Calculated with revPBE+D3(BJ) in CP2K 2026.2, the effective electron mass and minimum direct gap of 8 crystals of space group I-4m2 are collected in the table below. The mean atomic mass is not a calculated result. It follows directly from the formula.

```
crystal    mean atomic mass (u)  electron mass (mₑ)  minimum direct gap (eV)
Cd2PbSe2S                103.67                0.24                      1.1
Cd5TeSe4                 100.55                0.06                      0.6
Al3Ga2As5                 59.50                0.12                      1.3
Ca4SbBr2N                 56.99                0.43                      1.8
Mg5TeSe4                  56.50                0.19                      2.2
Ga4InP5                   54.86                0.15                      1.5
Ga4InN5                   46.37                0.11                      1.0
Ge2CO2                    37.85                0.28                      1.5
```

Effective electron mass and minimum direct gap tend to rise together here, with some exceptions. Against the tendency, Cd2PbSe2S shows a larger effective electron mass than Ga4InP5 (0.24 mₑ vs. 0.15 mₑ), while its minimum direct gap is smaller (1.1 eV vs. 1.5 eV).

Of all entries, Ca4SbBr2N has the largest effective electron mass at 0.43 mₑ, while Cd5TeSe4 has the smallest at 0.06 mₑ. Of the crystals in the table, 3 contain gallium. Their mean effective electron mass is 0.13 mₑ, compared with 0.24 mₑ for the remainder.